For 7 crystals that contain niobium I calculated the densities with r2SCAN, using VASP 6.6.1, and collected the results below. The mean atomic mass is simply taken from each formula and isn't part of the calculated results.

```
crystal	structure	mean atomic mass (u)	density (g/cm³)
NbVMoO8	Cm	33.4	4.1
Ti5NbAl2C4	P3m1	36.2	4.7
NbWSi4	C2/m	64.8	7.7
TaNbCo6	P4/mmm	78.4	11.2
ZrNbRu2Si2	Pm	73.7	8.0
NbBrN	Pmn2_1	62.3	4.5
Sr2ScNbO6	I4/m	40.9	5.2
```

On the whole, mean atomic mass goes up with density: where the density is higher, the mean atomic mass tends to be higher too. Compare Ti5NbAl2C4 and NbBrN: Ti5NbAl2C4 has a density of 4.7 g/cm³ and NbBrN one of 4.5 g/cm³, so Ti5NbAl2C4 has the higher density. Its mean atomic mass is lower, though: 36.2 u for Ti5NbAl2C4, 62.3 u for NbBrN. NbBrN comes out less dense than Ti5NbAl2C4 despite its heavier atoms. This follows from the volume per atom: 22.73 Å³ for NbBrN, 12.80 Å³ for Ti5NbAl2C4. With density equal to mass over volume per atom, the extra room wins. TaNbCo6 has the highest density in the table at 11.2 g/cm³, and NbVMoO8 the lowest at 4.1 g/cm³.